### Calculated minimum direct gaps across crystals of space group P4mm

Calculations with HSE06 in VASP supplied the minimum direct gaps shown here for 8 crystals of space group P4mm. Prior to these calculations, rev-vdW-DF2 was used to relax the structures. Only the formula is needed for the mean atomic mass, so it is not a result of the calculations. These calculations leave open whether each crystal can be made. Some are known only on paper.

| crystal | minimum direct gap (eV) | mean atomic mass (u) |
|---|---|---|
| CuSn2SbCl8 | 1.27 | 58.86 |
| CuSn2SbBr8 | 1.56 | 88.50 |
| CuSn2SbF8 | 3.80 | 47.89 |
| ZnSn3O4 | 2.38 | 60.69 |
| Mg2CdPbO4 | 2.14 | 54.03 |
| SnPbO2 | 2.54 | 89.48 |
| CaCdSnO3 | 1.93 | 53.20 |
| PbTiO3 | 3.58 | 60.61 |

At 3.80 eV, the minimum direct gap of CuSn2SbF8 is the largest listed. CuSn2SbCl8 sits at the other end with 1.27 eV. Between mean atomic mass and minimum direct gap, the table shows no evident link. In CuSn2SbF8 3.80 eV, CuSn2SbCl8 1.27 eV, CuSn2SbBr8 1.56 eV, a single element moves down its group, and the minimum direct gap changes direction along the way.